## Crystals of space group P3m1: formation energy, density and mean nearest-neighbour distance

The workflow computed formation energy, density and mean nearest-neighbour distance for 9 crystals of space group P3m1. It used LDA as the method and GPAW as the program. The results are collected in the following table. The mean atomic mass is not a calculated result. It follows directly from the chemical formula.

| crystal | mean atomic mass (u) | formation energy (eV/atom) | density (g/cm³) | mean nearest-neighbour distance (Å) |
|---|---|---|---|---|
| Mg2SeS | 39.91 | -1.373 | 2.82 | 2.46 |
| ZrSeS | 67.42 | -1.535 | 5.04 | 2.57 |
| InAlN2 | 42.45 | -0.831 | 5.62 | 1.94 |
| Si3Ge5Pb3C | 90.08 | 0.441 | 6.42 | 2.39 |
| Ta3Si3Ge5C | 83.52 | 0.409 | 7.24 | 2.31 |
| Co2NiGe2 | 64.36 | -0.254 | 8.78 | 2.31 |
| CuHgO2 | 74.03 | -0.441 | 9.33 | 1.97 |
| TaNbCrC3 | 60.31 | -0.374 | 10.11 | 2.12 |
| Tl3CoAu | 173.81 | 0.229 | 14.18 | 2.73 |

For Si3Ge5Pb3C, the formation energy is 0.441 eV/atom. No other crystal in the table reaches this value. At the other end, ZrSeS has the lowest formation energy, -1.535 eV/atom. In this table, a higher formation energy tends to go with a higher mean atomic mass. The tendency has exceptions. InAlN2 and ZrSeS are an example of an exception. Although the formation energy of InAlN2 is higher, at -0.831 eV/atom against -1.535 eV/atom, its mean atomic mass is lower, at 42.45 u against 67.42 u. The comparison of Co2NiGe2 with CuHgO2 gives another exception. Co2NiGe2 reaches the higher formation energy of the two, with -0.254 eV/atom for Co2NiGe2 and -0.441 eV/atom for CuHgO2. For mean atomic mass, the value of Co2NiGe2 is lower, with 64.36 u for Co2NiGe2 and 74.03 u for CuHgO2. The mean formation energy is 0.199 eV/atom for the 3 crystals that contain germanium and -0.721 eV/atom for all others.

These calculations do not show whether all of the crystals can be made. Some of them exist only on paper.